This step of the workflow collects the estimated Vickers hardness and volume per atom of 10 crystals that contain gallium, each calculated with PET-OMat-S+D3(BJ) using UPET.

```
crystal       structure  estimated Vickers hardness (GPa)  volume per atom (Å³)
Ga4InAs5            I-4                              5.08                 23.98
Al2Ga4As3P3        P3m1                              6.45                 21.52
GaAlSb2             R3m                              4.42                 28.99
GaInSb2          Pmc2_1                              3.33                 31.83
Ga2B3PN4           Imm2                             24.18                  9.04
Al5Ga3Sb3As5         Cm                              5.20                 25.09
Al5Ga3Sb7As          P1                              4.48                 28.23
AlGaB2N4             Cm                             24.53                  8.29
Al2Ga2BP5           R3m                              7.87                 18.44
Ga3SbAsP           Imm2                              5.44                 23.84
```

The estimated Vickers hardness mostly runs against the volume per atom, so that a larger volume per atom tends to come with a lower estimated Vickers hardness. One exception is Al5Ga3Sb3As5 compared with Ga4InAs5: its volume per atom is larger, 25.09 Å³ against 23.98 Å³, but its estimated Vickers hardness of 5.20 GPa is higher than the 5.08 GPa of Ga4InAs5. The highest estimated Vickers hardness in the table belongs to AlGaB2N4 (24.53 GPa), and the lowest to GaInSb2 (3.33 GPa). Taken together, the 3 crystals in the table that contain boron have a mean estimated Vickers hardness of 18.86 GPa. For the other crystals, the mean is 4.91 GPa.